## Density, mean nearest-neighbour distance, band gap and formation energy: values for crystals that contain rubidium

For each of 14 crystals that contain rubidium, the table records the density, mean nearest-neighbour distance, band gap and formation energy as calculated with r2SCAN in VASP. It should be borne in mind that calculations of this sort cannot establish whether all of these crystals can be made. Some exist only on paper.

| crystal | density (g/cm³) | mean nearest-neighbour distance (Å) | band gap (eV) | formation energy (eV/atom) |
|---|---|---|---|---|
| Rb3NaH4 (Pmmm) | 2.47 | 2.77 | 2.83 | -0.21 |
| RbCu4Te3 (P4/mmm) | 6.25 | 2.74 | 0.00 | -0.33 |
| RbHg2AsSe (I-4m2) | 6.20 | 2.78 | 0.00 | -0.39 |
| RbSb2 (C2/m) | 4.39 | 3.18 | 0.58 | -0.42 |
| RbCd2AsSe (I-4m2) | 4.56 | 2.76 | 0.00 | -0.57 |
| Rb2Cu3S4 (Fmmm) | 3.77 | 2.53 | 0.00 | -0.60 |
| Rb4Ni3Pd3S8 (C2) | 4.26 | 2.52 | 1.14 | -0.88 |
| RbK3Sn2I12 (P1) | 4.19 | 3.05 | 1.12 | -1.16 |
| RbInBr4 (P2_1/c) | 4.09 | 2.76 | 2.36 | -1.44 |
| Rb3VO8 (I-42m) | 3.79 | 1.84 | 1.47 | -1.45 |
| CsRbAl2Cl6 (F-43m) | 2.83 | 2.67 | 2.37 | -1.71 |
| RbWO3 (cubic perovskite) | 8.37 | 2.15 | 0.00 | -2.23 |
| RbKW2O6 (Fm-3m) | 7.89 | 2.14 | 0.00 | -2.29 |
| RbKNb2O6 (P4/mmm) | 5.20 | 2.17 | 1.88 | -2.77 |

A larger band gap generally goes with a lower density in this table, with some exceptions. Compared with Rb2Cu3S4, RbKNb2O6 has the larger band gap (1.88 eV against 0.00 eV) and yet the higher density (5.20 g/cm³ against 3.77 g/cm³).